## Sheets that contain sulfur: minimum direct gap and electron affinity

Listed are 9 sheets that contain sulfur with their minimum direct gap and electron affinity, as calculated with HSE06@PBE in GPAW. Structural relaxation preceded the calculations and was done with PBE+D3(BJ).

| crystal | form | minimum direct gap (eV) | electron affinity (eV) |
|---|---|---|---|
| HfS2 | turned 180°, S over Hf | 3.08 | 4.843 |
| ZrS2 | 3 layers | 2.78 | 4.944 |
| SnS2 | turned 180°, S over S | 2.53 | 5.058 |
| GeS2 | 3 layers | 2.48 | 4.078 |
| WS2 | parallel, S over S | 2.45 | 3.517 |
| HfPtS4 | 2 layers | 1.99 | 4.913 |
| ZrHfS4 | 4 layers | 1.94 | 4.953 |
| PtS2 | parallel, S over a deeper S | 1.89 | 4.601 |
| In2S3 | 2 layers | 1.76 | 5.773 |

The minimum direct gap ranges from 1.76 eV for In2S3 to 3.08 eV for HfS2. No consistent connection between minimum direct gap and electron affinity appears in the table.